The table below collects the maximum atomic spin moments for 10 crystals that contain chromium, computed with LDA in CP2K 2026.2. Before any of these calculations, the crystal structures had been relaxed with PBEsol, which is another method. One column doesn't come from the calculations at all. The mean atomic mass follows directly from each formula.

| crystal | structure | mean atomic mass (u) | max. spin moment of an atom (μB) |
|---|---|---|---|
| Cr3Fe3Ni2N2 | P-4m2 | 47 | 0.0 |
| CrSbAsO6 | P312 | 38 | 0.0 |
| CrH12IN4Cl2 | C2/m | 16 | 3.1 |
| CuCrO2 | C2/m | 37 | 2.8 |
| Cr3AgN | P-4m2 | 56 | 2.5 |
| Cr2CoO4 | spinel | 32 | 0.0 |
| Cr2Hg4As3I3 | Pm | 126 | 4.3 |
| CrS2 | Fd-3m | 39 | 2.4 |
| ZrCrAgS4 | Imma | 54 | 0.0 |
| Cr2FeO4 | Imma | 32 | 0.0 |

Sorting these crystals by mean atomic mass tells us nothing clear about their maximum atomic spin moment.